The table lists the ionisation energy, minimum direct gap and electron affinity of 11 films that contain oxygen, calculated with HSE06 in VASP 6.6.1. Geometries come from a prior relaxation with PBE.

```
crystal           crystal structure                   film  ionisation energy (eV)  minimum direct gap (eV)  electron affinity (eV)
SrSb2O6(11-20)                P-31m                  8.0 Å                    8.31                      3.5                    4.85
SnO2(100)                      Pbcn                  7.2 Å                    9.09                      2.6                    6.55
MgZnO2(110)                  P4/mmm                  4.3 Å                    5.64                      4.0                    2.93
Cs2O(11-20)                    R-3m                  8.5 Å                    2.60                      1.4                    1.22
BiVO4(110)                 I4_1/amd                  5.2 Å                    8.82                      4.7                    4.17
Y2O3(0001)                     R-3c                 10.1 Å                    4.50                      3.5                    1.13
TiO2(101)                    rutile                 12.5 Å                    7.60                      3.4                    4.20
Zr2Ti2SO7(100)                    –  8 Å, S at the surface                    8.18                      4.2                    3.99
ZrO2(110)                  I4_1/amd                  7.1 Å                    6.96                      4.8                    2.17
ZrSiN2O(010)                     Cc                  5.7 Å                    7.02                      3.7                    3.34
HfAl2PbO6(11-20)              P-3m1                  5.2 Å                    5.50                      3.1                    2.38
```

The electron affinity mostly increases along with the ionisation energy, with some exceptions. The tendency does not hold for BiVO4(110) and SrSb2O6(11-20). Although BiVO4(110) has a higher ionisation energy (8.82 eV against 8.31 eV), its electron affinity is smaller (4.17 eV against 4.85 eV).